**Point defects in crystals that contain titanium: change in volume per atom, distance to the site's neighbours and maximum gap near the Fermi level**

Calculations with PBE in the unnamed code give the change in volume per atom, distance to the site's neighbours and maximum gap near the Fermi level of the 10 point defects in crystals that contain titanium shown in the table.

| crystal | crystal structure | defect | change in volume (%) | mean distance to neighbours (Å) | max. gap near the Fermi level (eV) |
|---|---|---|---|---|---|
| ZrTi3O8 | C222 | S-doped, cell of 36 atoms | 2.9 | 2.3913 | 2.0 |
| PbTiO3 | Cmm2 | P-doped, −2.4% biaxial strain in the (110) plane, cell of 40 atoms | 2.5 | 2.3738 | 0.4 |
| TiSiC2 | R3m | P-doped, cell of 48 atoms | 2.0 | 2.3410 | 0.5 |
| HfTi3O8 | Immm | 16.7% Nb | 1.8 | 2.0070 | 2.0 |
| ZrHfTi2O8 | Pmm2 | F-doped, cell of 24 atoms | 1.2 | 2.2475 | 2.5 |
| TiO2 | C2/m | 3.12% N | 0.4 | 1.8832 | 1.4 |
| TiNiO3 | R-3 | Ga-doped, cell of 40 atoms | 0.3 | 2.0308 | 1.0 |
| TiSn3S8 | R-3m | Sb-doped, cell of 48 atoms | 0.2 | 2.6134 | 0.2 |
| Ba2SrTi3O9 | Pmm2 | 8.33% Ta | 0.0 | 1.9795 | 2.0 |
| La2Ti2O7 | Cmc2_1 | Y-doped, cell of 44 atoms | -1.2 | 2.3763 | 3.0 |

Of all entries, S-doped ZrTi3O8 has the largest change in volume per atom (2.9 %) and Y-doped La2Ti2O7 the smallest (-1.2 %). No clear trend connects the maximum gap near the Fermi level with the change in volume per atom for these crystals.